Calculations with PBEsol in VASP give the surface energy and mean nearest-neighbour distance listed below for 13 films that contain carbon.

```
crystal         crystal structure    film  surface energy (J/m²)  mean nearest-neighbour distance (Å)
HfTa2C3(10-10)              P-3m1  11.0 Å                    4.1                                2.111
Co2C(100)                    Pnnm  10.7 Å                    2.8                                1.864
Si3C(11-20)                   R3m   9.9 Å                    1.0                                2.000
Zr2TaC3(001)               I4/mmm   6.9 Å                    1.8                                2.216
TaNb2CN2(001)                Immm  18.7 Å                    2.0                                2.149
Ta2NbC3(001)               I4/mmm  13.3 Å                    1.7                                2.169
NbC(001)                rock salt   8.9 Å                    1.7                                2.128
Hf4CN3(11-20)                R-3m   8.0 Å                    3.3                                2.164
TaNbC2(11-20)               P-6m2   5.5 Å                    2.3                                2.074
Si4GeC(010)                    Cm   7.1 Å                    1.3                                2.022
TaAlSiC(11-20)                R3m   7.6 Å                    2.1                                2.134
NbWC(11-20)                  P3m1   6.2 Å                    3.7                                2.080
Nb3CN2(001)                  Immm   4.7 Å                    2.3                                2.134
```

- Of all crystals listed, Zr2TaC3(001) has the largest mean nearest-neighbour distance (2.216 Å), while Co2C(100) has the smallest (1.864 Å).
- Within this table, the mean nearest-neighbour distance and the surface energy appear to be unrelated.
- Although the mean nearest-neighbour distance of TaNbC2(11-20) (2.074 Å) is close to that of NbWC(11-20) (2.080 Å), their surface energy differs clearly: 2.3 J/m² against 3.7 J/m².